**Results for crystals of space group P3m1: minimum direct gaps**

The table below contains 7 crystals of space group P3m1, together with their minimum direct gaps as calculated in VASP 6.6.1 with B3PW91. Prior to the calculations, each crystal structure had been relaxed with r2SCAN. The column of mean atomic mass requires no calculation, as it is determined by the formula.

| crystal | mean atomic mass (u) | minimum direct gap (eV) |
|---|---|---|
| GaIn5Sb6 | 114.5 | 0.4 |
| GaIn5As6 | 91.1 | 0.6 |
| Cd6SeS5 | 76.1 | 2.1 |
| GaIn5P6 | 69.1 | 1.6 |
| GaIn5N6 | 60.7 | 1.2 |
| Zn6SeS5 | 52.6 | 3.1 |
| TiSi2C3 | 23.3 | 2.4 |

Of all crystals listed, Zn6SeS5 has the largest minimum direct gap (3.1 eV), while GaIn5Sb6 has the smallest (0.4 eV). In most cases, the crystals with a larger minimum direct gap are those with a lower mean atomic mass. The tendency does not hold for every pair. For Cd6SeS5, the minimum direct gap is larger than for GaIn5N6 (2.1 eV and 1.2 eV), but the mean atomic mass is higher (76.1 u and 60.7 u). The 4 crystals that contain indium have a mean minimum direct gap of 0.9 eV, while the others have a mean of 2.5 eV. For GaIn5N6 1.2 eV, GaIn5P6 1.6 eV, GaIn5As6 0.6 eV, GaIn5Sb6 0.4 eV, where one element is replaced by the next one down its group, the minimum direct gap does not follow a single direction.